### Density, degree of spin polarisation near the Fermi level and volume per atom for a set of crystals that contain carbon

For 6 crystals that contain carbon, density, degree of spin polarisation near the Fermi level and volume per atom were computed with VASP at the rSCAN level and are collected below.

```
crystal,structure,density (g/cm³),degree of spin polarisation (%),volume per atom (Å³)
NbCrC2,R-3m,6.8,28.1,10.24
TiNb4C2N3,P-6m2,7.3,13.7,11.11
CrMoC2,R-3m,7.4,22.9,9.66
GdNi2B2C,I4/mmm,7.9,0.1,10.84
TaCrC2,P4/mmm,10.3,21.0,10.34
TaCrC2,R-3m,10.5,33.3,10.17
```

Crystals with a higher degree of spin polarisation near the Fermi level tend to have a smaller volume per atom. For NbCrC2 and CrMoC2, the trend is reversed: 28.1 % against 22.9 % in degree of spin polarisation near the Fermi level, but 10.24 Å³ against 9.66 Å³ in volume per atom, so the volume per atom of NbCrC2 is larger. Among all entries, TaCrC2 (R-3m) has the highest degree of spin polarisation near the Fermi level at 33.3 %, while GdNi2B2C has the lowest at 0.1 %.